Comparing crystals that contain potassium by volume per atom and maximum zone-centre phonon frequency without LO shift

Each row of the table is one of 15 crystals that contain potassium, with its volume per atom and maximum zone-centre phonon frequency without LO shift as obtained from PBE calculations in Quantum ESPRESSO. With PBE, the calculated volumes are usually a little larger than the measured values, so the densities come out slightly low.

```
crystal           structure  volume per atom (Å³)  max. phonon at Γ, no LO shift (cm⁻¹)
K2PtC2                P-3m1                 24.51                                1785.1
KNbH3      cubic perovskite                 12.60                                1313.3
KNaNbSbO6             F-43m                 12.72                                 844.3
KAsF6                   R-3                 15.64                                 630.9
RbKHgO2                I4mm                 24.16                                 593.0
K2LiFeF6              P-3m1                 14.97                                 573.5
KMgAs                P4/nmm                 27.42                                 289.9
KCuO           half-Heusler                 16.74                                 273.6
K2CuAs                 Cmcm                 28.55                                 268.1
KMgCl3     cubic perovskite                 25.25                                 262.4
K2O            antifluorite                 22.41                                 192.8
K4NaCl5                I4/m                 30.40                                 160.4
KHgSb              P6_3/mmc                 36.01                                 120.2
CsKI2                 P-3m1                 53.04                                 105.3
KTlI2                P4/mmm                 40.08                                  94.6
```

- Looking at the maximum zone-centre phonon frequency without LO shift column, K2PtC2 comes out on top with 1785.1 cm⁻¹ and KTlI2 at the bottom with 94.6 cm⁻¹.
- As a general tendency, the volume per atom and the maximum zone-centre phonon frequency without LO shift move in opposite directions: crystals whose volume per atom is larger usually have a lower maximum zone-centre phonon frequency without LO shift.
- K2LiFeF6 and K2PtC2 are one counterexample. The volume per atom of K2PtC2 (24.51 Å³) is larger than that of K2LiFeF6 (14.97 Å³), but the maximum zone-centre phonon frequency without LO shift of K2PtC2 (1785.1 cm⁻¹) is higher than that of K2LiFeF6 (573.5 cm⁻¹).
- A further exception concerns KMgAs and K2O. KMgAs has the larger volume per atom of the two (27.42 Å³ against 22.41 Å³), yet its maximum zone-centre phonon frequency without LO shift of 289.9 cm⁻¹ is higher than the 192.8 cm⁻¹ of K2O.
- Although K2PtC2 and RbKHgO2 are close in volume per atom (24.51 Å³ and 24.16 Å³), their maximum zone-centre phonon frequency without LO shift is clearly not the same, at 1785.1 cm⁻¹ for K2PtC2 and 593.0 cm⁻¹ for RbKHgO2.